The table lists the formation energies of 9 crystals of space group Cm, as calculated with PBEsol in VASP. Mean atomic masses are obtained from the formulas alone and were not calculated.

| crystal | mean atomic mass (u) | formation energy (eV/atom) |
|---|---|---|
| La3ScO6 | 56 | −3.4843 |
| HfGeN2O | 59 | −1.3937 |
| Al4Ga4SbN7 | 38 | −0.6667 |
| Zn4TeSe2S | 72 | −0.6045 |
| Al4As3P | 45 | −0.4598 |
| In3Ag3Te5Se | 115 | −0.1903 |
| Al2Ga5InSb8 | 93 | −0.0922 |
| In5BP3N3 | 60 | 0.1733 |
| Ge7SnPb4 | 121 | 0.2356 |

Crystals with a higher formation energy tend to have a higher mean atomic mass as well. This tendency is not followed by Al4Ga4SbN7 and La3ScO6. Although Al4Ga4SbN7 has the higher formation energy (−0.6667 eV/atom against −3.4843 eV/atom), its mean atomic mass is lower (38 u against 56 u). When the 3 crystals that contain indium are taken separately, their mean formation energy is −0.0364 eV/atom, against −1.0622 eV/atom for all others.